# Calculated mean nearest-neighbour distance, density and density of states near the Fermi level for crystals of space group P-6m2

This brief collects calculated values of mean nearest-neighbour distance, density and density of states near the Fermi level for 11 crystals of space group P-6m2. All calculations were done with LDA in GPAW 26.7.0.

| crystal | mean nearest-neighbour distance (Å) | density (g/cm³) | DOS within 0.2 eV of the Fermi level (states/eV per atom) |
|---|---|---|---|
| TiSiC2 | 1.898 | 3.8 | 0.1 |
| CdSiN2 | 1.918 | 5.2 | 0.4 |
| NbMoN2 | 2.155 | 9.1 | 0.4 |
| ZrTiN2 | 2.158 | 6.7 | 0.3 |
| ReWS4 | 2.379 | 8.2 | 0.5 |
| NbMoS4 | 2.410 | 5.0 | 0.4 |
| Zn3BiAs2P | 2.431 | 5.5 | 0.2 |
| Al2NiCu | 2.451 | 5.9 | 0.4 |
| VRuGe | 2.501 | 9.2 | 0.7 |
| Pd3Sn | 2.681 | 11.3 | 0.7 |
| Au3Sn | 2.895 | 15.9 | 0.3 |

As a rule, the mean nearest-neighbour distance is larger where the density is higher, though the trend is not strict. One exception is NbMoN2. Its density of 9.1 g/cm³ is higher than the 5.5 g/cm³ of Zn3BiAs2P, but its mean nearest-neighbour distance, 2.155 Å, is smaller than that of Zn3BiAs2P, 2.431 Å. At 15.9 g/cm³, the density of Au3Sn is the highest in the set. At the other end is TiSiC2, with 3.8 g/cm³.